This table covers 7 crystals with the cubic Laves structure. It shows lattice parameter a and density. These were computed with RPBE, using SIESTA. With RPBE, volumes tend to come out slightly too large. Densities are then slightly too low.

```
crystal	a (Å)	density (g/cm³)
Be2Cu	6.053	4.9
Zn2Cu	7.032	7.4
TaV2	7.191	10.1
HfMo2	7.623	11.1
HfW2	7.668	16.1
Hf2Cu	8.017	10.8
SrAl2	8.323	3.3
```

The largest lattice parameter a in the table belongs to SrAl2. The smallest belongs to Be2Cu. There is no clear link between density and lattice parameter a in these data. 3 crystals here contain copper. Their mean lattice parameter a is 7.034 Å. For the others, it is 7.701 Å.